This table holds calculated minimum direct gap, electron affinity and ionisation energy for 21 films that contain silicon. The calculations were done in VASP at the r2SCAN level. The crystal structures had been relaxed with PBEsol before these calculations.

```
crystal,crystal structure,film,minimum direct gap (eV),electron affinity (eV),ionisation energy (eV)
MoSi3C4(11-20),P3m1,6.2 Å,0.372,4.499,4.7
Si5C(100),I-4m2,"5.3 Å, H-capped",0.439,3.798,4.2
CaMgSi(010),Pnma,8.8 Å,0.568,2.902,3.4
NaAlSi(100),P4/nmm,4.1 Å,0.603,2.662,3.3
SrAl2Si2(11-20),P-3m1,12.5 Å,0.895,3.368,3.6
SiGeSn(100),C2/m,"12.4 Å, H-capped",0.920,3.841,4.5
SiGe(100),Iba2,"6.8 Å, H-capped",1.081,3.580,4.4
Si2Sn(010),Imm2,"6.1 Å, H-capped",1.302,3.658,5.0
SiGe2(11-20),P3m1,"7.9 Å, H-capped",1.476,3.206,4.7
SiSn(11-20),P3m1,"6.4 Å, H-capped",1.680,3.191,4.9
Al2SiGeO7(010),Cm,3.9 Å,1.784,4.224,6.0
Y2Si3N4O3(100),P-42_1m,11.4 Å,2.053,2.690,4.7
La2Si3N4O3(100),P-42_1m,7.8 Å,2.132,1.862,4.0
Si3N4(0001),P6_3/m,7.3 Å,2.363,3.644,6.0
SiC(110),zinc blende,"7.7 Å, H-capped",2.579,2.889,5.3
ZrSiN2F2(010),–,"7 Å, F at the surface",3.167,3.000,6.2
Si2GeSn(11-20),P3m1,"4.1 Å, H-capped",3.273,2.836,5.7
ZrSiO4(100),I-4m2,9.3 Å,3.590,2.346,5.6
Lu2Si2O7(110),C2/m,5.3 Å,4.231,2.560,6.8
SiO2(0001),P3_121,9.1 Å,4.383,4.401,8.7
HfSiO4(100),P4/nbm,7.5 Å,4.539,3.326,7.9
```

In most cases, the crystals with a larger minimum direct gap are also those with a higher ionisation energy. The tendency does not hold for La2Si3N4O3(100) and MoSi3C4(11-20). With 2.132 eV against 0.372 eV, La2Si3N4O3(100) has the larger minimum direct gap, but with 4.0 eV against 4.7 eV, its ionisation energy is lower.

If we separate the 7 crystals that contain oxygen from the rest, their mean minimum direct gap is 3.245 eV, against 1.480 eV for the rest. Of the crystals in the table, HfSiO4(100) has the largest minimum direct gap (4.539 eV) and MoSi3C4(11-20) the smallest (0.372 eV).